Using the unnamed code at the PBE level, we obtain the mean nearest-neighbour distance, maximum zone-centre phonon frequency without LO shift, minimum optical phonon frequency and band gap for 10 crystals of space group Fddd. The table below summarizes them.

\begin{tabular}{lrrrr}
\hline
crystal & mean nearest-neighbour distance (Å) & max. phonon at Γ, no LO shift (cm⁻¹) & min. optical phonon at Γ (cm⁻¹) & band gap (eV) \\
\hline
ZrSi2 & 2.66 & 365.7 & 160.5 & 0.000 \\
K2Au2GeSe4 & 2.66 & 268.7 & 18.1 & 1.262 \\
K2Ag2GeSe4 & 2.66 & 268.7 & 23.7 & 1.097 \\
K2Li2GeSe4 & 2.64 & 392.6 & 20.3 & 1.351 \\
HfSi2 & 2.64 & 369.1 & 124.6 & 0.000 \\
NbSi2 & 2.56 & 402.8 & 189.4 & 0.000 \\
TaSi2 & 2.55 & 416.8 & 139.9 & 0.000 \\
VSi2 & 2.47 & 465.1 & 197.0 & 0.000 \\
LiAuS & 2.41 & 340.9 & 23.3 & 1.560 \\
LiAuO & 2.01 & 495.1 & -162.3 & 0.714 \\
\hline
\end{tabular}

A mean band gap of 0.000 eV characterizes the 5 crystals that contain silicon, compared with 1.197 eV for the others. The table shows a general tendency for the band gap to drop as the minimum optical phonon frequency grows. LiAuS and LiAuO depart from the trend. With a minimum optical phonon frequency of 23.3 cm⁻¹, LiAuS exceeds LiAuO (-162.3 cm⁻¹), yet the band gap of LiAuS, 1.560 eV, is larger than that of LiAuO, 0.714 eV. In the table, a negative frequency denotes an imaginary one, and an imaginary frequency indicates that the structure is not stable in this form. Not every crystal in this set is known to be makeable, since calculations of this kind do not decide the question. Some exist only on paper.